The table lists 8 point defects in crystals that contain carbon with their distance to the site's neighbours and change in volume per atom, calculated with PET-OMat-S in UPET.

| crystal | crystal structure | defect | mean distance to neighbours (Å) | change in volume (%) |
|---|---|---|---|---|
| SiC | P3m1 | 5% B | 1.94 | 1.2 |
| Ge5C3 | Cm | 16.7% As | 2.04 | 9.7 |
| CrMoCN | P3m1 | Ti-doped, cell of 36 atoms | 2.16 | -0.1 |
| Si2GeSnC2 | P3m1 | 16.7% Bi | 2.33 | 1.6 |
| Zr4C3N | R-3m | 8.33% B | 2.37 | 0.7 |
| SiGePbC | P3m1 | 12.5% As, −2.4% biaxial strain in the (0001) plane | 2.45 | 0.7 |
| YC2 | I4/mmm | Hf-doped, cell of 24 atoms | 2.51 | -3.2 |
| NbSiC2 | P3m1 | 16.7% Bi | 2.52 | 8.5 |

The distance to the site's neighbours ranges from 1.94 Å for SiC with 5% B to 2.52 Å for NbSiC2 with 16.7% Bi. The change in volume per atom is of no clear help in judging the distance to the site's neighbours for these crystals.